## Calculated formation energy, density and volume per atom of crystals of space group I4mm

We consider 9 crystals of space group I4mm. Their formation energy, density and volume per atom, given in the table, are results of SevenNet-l3i5 calculations carried out in SevenNet 0.13.0. The mean atomic mass is given for reference. It is determined by the formula rather than by the calculations.

```
crystal	formation energy (eV/atom)	density (g/cm³)	volume per atom (Å³)	mean atomic mass (u)
HfTaNbSi3	-0.371	8.33	17.838	89
NiWGe	0.087	11.88	14.684	105
TaNbMoC3	-0.358	10.16	11.056	68
CaLaAlO4	-3.192	5.20	12.325	39
ZrHfPb2O6	-2.496	8.72	14.857	78
HfSnPb2O6	-1.980	9.33	14.375	81
TaSbO5	-1.909	4.80	18.903	55
Cs2SiCl5F	-1.839	2.93	30.859	54
GdAl3Cu	-0.480	5.42	18.475	60
```

A general tendency may be observed here: the higher the density, the smaller, as a rule, the volume per atom. One exception is ZrHfPb2O6. Its density of 8.72 g/cm³ exceeds the 5.20 g/cm³ of CaLaAlO4, while its volume per atom, at 14.857 Å³, is larger than that of CaLaAlO4, at 12.325 Å³. One might expect ZrHfPb2O6, with its larger volume per atom, to be the less dense of the two. It is not, because its atoms are heavier on average: 78 u as against 39 u for CaLaAlO4. As density equals mean atomic mass divided by volume per atom, this is the whole explanation.